The following table gives lattice parameter c and volume per atom for 14 crystals of space group Pmm2 that contain tellurium. These are calculated values, obtained with SIESTA at the PBEsol level.

\begin{tabular}{lrr}
\hline
crystal & c (Å) & volume per atom (Å³) \\
\hline
MgCdHg2Te4 & 6.47 & 34.5 \\
ZnBeHg2Te4 & 6.33 & 30.1 \\
CdHgTeSe & 6.28 & 31.7 \\
ZnCdHg2Te4 & 6.44 & 33.6 \\
ZnHg2PbTe4 & 6.51 & 36.3 \\
Zn4PTe2Br & 5.85 & 26.2 \\
CdHgTeS & 6.16 & 29.7 \\
MgZnHg2Te4 & 6.40 & 33.4 \\
Mg4PTe2Br & 6.10 & 30.9 \\
HgSnTeSe & 4.36 & 27.5 \\
GeSnTeSe & 4.48 & 28.1 \\
Cd2Hg2Te2SeS & 6.22 & 30.7 \\
CdSnTeSe & 4.41 & 27.8 \\
Zn3CdTe4 & 6.22 & 30.1 \\
\hline
\end{tabular}

- ZnHg2PbTe4 shows the largest volume per atom in the table, at 36.3 Å³, whilst Zn4PTe2Br shows the smallest, at 26.2 Å³.
- On the whole, crystals with a larger lattice parameter c also have a larger volume per atom.
- This does not hold for every pair. ZnBeHg2Te4 has the larger lattice parameter c (6.33 Å against 6.10 Å for Mg4PTe2Br), yet its volume per atom is smaller: 30.1 Å³ against 30.9 Å³.
- Averaged over the 3 crystals that contain tin, the volume per atom is 27.8 Å³. For the others the mean is 31.6 Å³.